## Results for crystals that contain carbon: density and minimum direct gap

Calculations with PBEsol in VASP 6.6.1 gave the density and minimum direct gap of the 14 crystals that contain carbon listed here.

```
crystal      structure  density (g/cm³)  minimum direct gap (eV)
TaRuCN             R3m           12.071                      0.4
VInGeC             R3m            5.596                      0.6
Ag2SiSnCO7      P2_1/m            5.080                      1.7
Si2SnC3         Cmc2_1            4.898                      2.4
Si5SnC6             R3            4.106                      2.5
Si5SnC6             Cm            4.093                      1.2
Y2C3N6            C2/m            3.607                      2.5
TiSi4C5           Imm2            3.373                      1.2
TiSi6C7            R3m            3.332                      1.4
Al2CO            P-6m2            3.241                      1.8
CO2               Pccn            3.037                      5.8
ZnAg2C4S4N4       C2/c            2.833                      3.1
K2CaC2O6          R-3m            2.635                      4.4
CaC2              R-3m            2.150                      3.8
```

Crystals with a larger minimum direct gap mostly had a lower density. Si2SnC3 and TiSi4C5 did not follow this tendency. Si2SnC3 had the larger minimum direct gap of the two (2.4 eV against 1.2 eV), but its density of 4.898 g/cm³ was higher than the 3.373 g/cm³ of TiSi4C5.